**Crystals of three elements: Young's modulus, Fermi velocity and elastic constant C12**

This brief covers 7 crystals of three elements. For each, it gives Young's modulus, Fermi velocity and elastic constant C12. The values come from PBEsol calculations run in GPAW.

```
crystal            Young's modulus (GPa)  mean Fermi velocity (×10⁵ m/s)  C12 (GPa)
Ga2InCu (P4/mmm)                    11.8                           12.06       57.6
Ca2LiIn (Heusler)                   51.8                            3.49       22.3
TiTaAl2 (P4/mmm)                   182.4                            4.70       53.0
Cu2RuMo (P4/mmm)                   205.6                            3.54      215.9
AlOs2Mo (Heusler)                  325.2                            3.60      235.2
PtWMo2 (P4/mmm)                    341.6                            6.01      247.1
AlCo2Mo (P4/mmm)                   358.8                            3.79      109.5
```

No clear trend links the Fermi velocity to the elastic constant C12 here. For Fermi velocity, Ga2InCu leads with 12.06 ×10⁵ m/s. Ca2LiIn comes last with 3.49 ×10⁵ m/s.